**Computed minimum direct gap, mean nearest-neighbour distance and density of crystals that contain magnesium**

This table holds minimum direct gap, mean nearest-neighbour distance and density of 8 crystals that contain magnesium. None of it is measured. I calculated everything with LDA in GPAW 26.7.0. The mean atomic mass column comes straight from the formula.

| crystal | minimum direct gap (eV) | mean nearest-neighbour distance (Å) | density (g/cm³) | mean atomic mass (u) |
|---|---|---|---|---|
| Mg3PbSe4 (P-43m) | 1.7 | 2.60 | 4.406 | 74.50 |
| MgZnO2 (Pmn2_1) | 1.9 | 1.94 | 4.453 | 30.42 |
| MgSnSeS (R3m) | 0.5 | 2.71 | 4.894 | 63.51 |
| MgIBr (P3m1) | 3.1 | 2.74 | 4.486 | 77.04 |
| MgZn2Te3 (Imm2) | 1.6 | 2.61 | 5.225 | 89.64 |
| MgZn3Cd2O6 (P3m1) | 0.2 | 1.96 | 5.966 | 45.10 |
| MgZnGe2O6 (R3) | 3.3 | 1.89 | 5.747 | 33.09 |
| MgS (NiAs type) | 3.6 | 2.57 | 2.760 | 28.18 |

Where the mean nearest-neighbour distance is larger, the mean atomic mass is mostly higher as well. Compare MgS and MgZnGe2O6. The mean nearest-neighbour distance of MgS is larger (2.57 Å against 1.89 Å), but its mean atomic mass, 28.18 u, is lower than that of MgZnGe2O6, 33.09 u. Of all entries, MgIBr has the largest mean nearest-neighbour distance (2.74 Å) and MgZnGe2O6 the smallest (1.89 Å). For Mg3PbSe4 and MgS the mean nearest-neighbour distance is almost equal (2.60 Å, 2.57 Å). Their mean atomic masses differ clearly, 74.50 u and 28.18 u.